# Calculated maximum shift of a host atom and defect formation energy for lithium interstitials in crystals that contain oxygen

I ran SevenNet-0+D3(BJ) calculations in SevenNet for 13 lithium interstitials in crystals that contain oxygen, and the table collects their maximum shift of a host atom and defect formation energy.

\begin{tabular}{lrrrr}
\hline
crystal & crystal structure & defect & max. shift of a host atom (Å) & defect formation energy (eV) \\
\hline
SnO2 & P4\_2/mnm & Li interstitial, cell of 25 atoms & 0.129 & -1.13 \\
Ti3N2O3 & Cmcm & Li interstitial, cell of 49 atoms & 0.150 & -1.77 \\
LiTaNbAgO6 & C2 & Li interstitial, cell of 31 atoms & 0.152 & -1.94 \\
Zn5CdO6 & P3m1 & Li interstitial, cell of 37 atoms & 0.171 & -1.49 \\
Si2GeO6 & C2 & Li interstitial, cell of 37 atoms & 0.172 & -1.27 \\
Mg2Zn5O7 & R3m & Li interstitial, cell of 43 atoms & 0.177 & -0.55 \\
HfO2 & P2\_1/c & Li interstitial, cell of 25 atoms & 0.177 & 0.74 \\
CdO & zinc blende & Li interstitial, cell of 33 atoms & 0.215 & -2.08 \\
SiGeO4 & P2\_1 & Li interstitial, cell of 25 atoms & 0.253 & -1.39 \\
TiSiN2O & Cc & Li interstitial, cell of 31 atoms & 0.268 & -1.54 \\
SrSO3 & P2\_1/m & Li interstitial, cell of 31 atoms & 0.284 & -0.89 \\
AlGa2InO6 & Cm & Li interstitial, cell of 31 atoms & 0.410 & -0.80 \\
Al2CdSnO6 & P-3m1 & Li interstitial, cell of 31 atoms & 2.194 & -2.42 \\
\hline
\end{tabular}

- Maximum shift of a host atom ranges from 0.129 Å for the Li interstitial in SnO2 up to 2.194 Å for the Li interstitial in Al2CdSnO6.
- Knowing the defect formation energy of a crystal here tells you little about its maximum shift of a host atom.
- Averaged over the 3 crystals that contain cadmium, the maximum shift of a host atom is 0.860 Å, against 0.217 Å for the rest.

I treat the defects as neutral, with energies given for atoms exchanged with the pure elements.